### Minimum direct gap and volume per atom in a set of crystals that contain gallium

Using PBEsol in the unnamed code, the minimum direct gap and volume per atom were calculated for 19 crystals that contain gallium, and these values make up the table below.

```
crystal	structure	minimum direct gap (eV)	volume per atom (Å³)
Ga7As6P	R3	0.6	22.26
Al2Ga3As5	Imm2	1.0	22.74
AlGa3P4	Cm	1.4	20.20
HfGaN2F	P-6m2	1.6	12.07
YGaO3	R32	3.3	11.98
YGaCO	P6_3mc	2.6	13.46
LiGaMo2O8	P-1	3.4	12.93
Ga4SbAs2P	Pmm2	0.2	23.31
LiGa3As2Se2	P-4m2	0.7	22.79
Ga2O3	Pbcn	2.6	9.44
Ga3Os	P4_2/mnm	0.9	17.66
AlGaIn2N4	Cm	0.7	13.01
ScGa3O6	Cm	2.8	10.55
AlGa2InSb4	Pmm2	0.1	30.12
AlGaS5	I-4	2.1	20.06
Ga2InAsP2	Imm2	0.7	22.55
GaAlAs2	P-4m2	1.1	22.76
LiMg6GaO8	P4/mmm	3.1	9.26
AlGaInP3	C222_1	1.5	21.88
```

- The volume per atom ranges from 9.26 Å³ for LiMg6GaO8, which has the smallest volume per atom, up to 30.12 Å³ for AlGa2InSb4, which has the largest volume per atom.
- The volume per atom and the minimum direct gap appear to be inversely linked, since a larger volume per atom generally comes with a smaller minimum direct gap in this set.
- An example that breaks the trend is AlGaInP3, whose volume per atom of 21.88 Å³ is larger than the 13.01 Å³ of AlGaIn2N4, but whose minimum direct gap of 1.5 eV is larger than the 0.7 eV of AlGaIn2N4.
- Another case that goes against the trend involves LiGaMo2O8 and Ga2O3, where the volume per atom of LiGaMo2O8 (12.93 Å³) is larger than that of Ga2O3 (9.44 Å³), while the minimum direct gap of LiGaMo2O8, at 3.4 eV, is larger than that of Ga2O3, at 2.6 eV.
- In terms of volume per atom, HfGaN2F and YGaO3 are almost the same (12.07 Å³ against 11.98 Å³), whereas their minimum direct gap is clearly different (1.6 eV against 3.3 eV).
- Among the 6 crystals that contain oxygen, the volume per atom averages 11.27 Å³, whereas the other crystals average 20.88 Å³.